We calculated the minimum direct gaps of 12 crystals that contain sulfur with LAK, running the calculations in VASP. The table gathers the results. The structures used here were relaxed beforehand with r2SCAN+rVV10, another method. Note the difference in origin: the mean atomic mass follows from the formula, not from the calculations.

```
crystal     structure  mean atomic mass (u)  minimum direct gap (eV)
GeSb2S4           R3m                    63                     0.42
HfPdS4           P2/m                    69                     0.93
GeSeS          P6_3mc                    61                     0.94
CoBiS3           C2/m                    73                     0.96
PtSeS          P6_3mc                   102                     1.20
ZrSnS4           P2/m                    56                     1.27
Ge2Sn2Se3S         Pm                    81                     1.32
GeS              Pnma                    52                     1.51
SnSeS          P6_3mc                    77                     1.64
CdPbS2             Cm                    96                     1.82
CdPbSeS           R3m                   108                     2.03
CS2            rutile                    25                     3.21
```

Knowing the minimum direct gap of a crystal in this table tells you little about its mean atomic mass. Scanning the minimum direct gap column, you will find the largest value for CS2, at 3.21 eV, and the smallest for GeSb2S4, at 0.42 eV.